We calculated the maximum atomic spin moment and maximum gap near the Fermi level of 10 point defects in crystals that contain iodine. The method was HSE06, and the program was VASP 6.6.1. Before these calculations, all structures had been relaxed with PBE.

| crystal | crystal structure | defect | max. spin moment of an atom (μB) | max. gap near the Fermi level (eV) |
|---|---|---|---|---|
| CsMnI3 | P6_3/mmc | Mn vacancy, cell of 29 atoms | 4.5 | 2.7 |
| Rb2PtI6 | Fm-3m | O interstitial, cell of 37 atoms | 1.3 | 0.3 |
| RbNaHI | P4mm | 12.5% Te | 0.4 | 3.2 |
| Cs2SnI3Br3 | Fmm2 | 16.7% S | 0.4 | 2.0 |
| RbI | rock salt | Cu interstitial, cell of 33 atoms | 0.2 | 2.8 |
| LiIO3 | P6_3 | Li-on-I antisite, cell of 30 atoms | 0.2 | 2.2 |
| CuAg3I4 | P-43m | H interstitial, cell of 33 atoms | 0.1 | 1.6 |
| K4I3Cl | Pm-3m | K vacancy (next to 2 Cl and 4 I), cell of 31 atoms | 0.1 | 4.9 |
| TlI | I4/mmm | Tl interstitial, +1% biaxial strain in the (001) plane, cell of 33 atoms | 0.1 | 2.4 |
| CsCu2I3 | Cmcm | I vacancy (4-fold site), cell of 23 atoms | 0.1 | 1.8 |

In this table, the maximum atomic spin moment and the maximum gap near the Fermi level show no clear relation. The maximum gap near the Fermi level is largest for the K vacancy in K4I3Cl (4.9 eV) and smallest for the O interstitial in Rb2PtI6 (0.3 eV).